Change in volume per atom and distance to the site's neighbours for point defects in crystals that contain carbon

Listed below are 6 point defects in crystals that contain carbon. For each, the change in volume per atom and distance to the site's neighbours were calculated with PET-MAD-S 1.6, using UPET 0.3.1.

| crystal | crystal structure | defect | change in volume (%) | mean distance to neighbours (Å) |
|---|---|---|---|---|
| C | diamond | N-doped, cell of 54 atoms | 0.02 | 1.558 |
| Ta2W2CN3 | Cmm2 | Nb-doped, cell of 32 atoms | 0.40 | 2.234 |
| ScTaC2 | Pmmn | 6.25% B | 0.66 | 2.314 |
| NbV2C3 | P-3m1 | 12.5% W | 1.30 | 2.141 |
| TaNb2C3 | P-3m1 | Sb-doped, cell of 24 atoms | 1.50 | 2.297 |
| Zr2Hf2C3 | R3m | 16.7% Cl | 6.69 | 2.924 |

Zr2Hf2C3 with 16.7% Cl has the largest distance to the site's neighbours, with 2.924 Å. N-doped C has the smallest, with 1.558 Å. In most cases, the crystal with the larger change in volume per atom also has the larger distance to the site's neighbours. Some pairs break this pattern. NbV2C3 with 12.5% W and Nb-doped Ta2W2CN3 form an exception. The change in volume per atom of NbV2C3 with 12.5% W is 1.30 %, against 0.40 % for Nb-doped Ta2W2CN3. The distance to the site's neighbours of NbV2C3 with 12.5% W is 2.141 Å, which is smaller than the 2.234 Å of Nb-doped Ta2W2CN3.